### Calculated mean nearest-neighbour distance and density across crystals of space group P-6

Here we have 8 crystals of space group P-6. Their mean nearest-neighbour distance and density were computed with PBE, using Quantum ESPRESSO. The mean atomic mass simply comes from the formula and is not an output of the calculations.

```
crystal,mean nearest-neighbour distance (Å),mean atomic mass (u),density (g/cm³)
Ta2NbP3,2.4389,91,8.4
Zr2Pd12Si3Ge,2.6119,90,9.7
Ta5NbC6,2.1681,89,12.1
TiSnO2,2.1181,50,5.6
Ba3Hg3As2P,3.1729,133,7.4
ScIr6AsP3,2.3360,124,13.5
ZrWN2,2.1056,76,10.6
Hf3Si3N8,1.8395,52,6.3
```

- There is a clear tendency in the table for a larger mean nearest-neighbour distance to come with a higher mean atomic mass.
- Look at Zr2Pd12Si3Ge and ScIr6AsP3 to see that the rule is not strict: Zr2Pd12Si3Ge has a larger mean nearest-neighbour distance (2.6119 Å against 2.3360 Å), but a lower mean atomic mass (90 u against 124 u).
- For the mean nearest-neighbour distance, the extremes are Ba3Hg3As2P (3.1729 Å) and Hf3Si3N8 (1.8395 Å).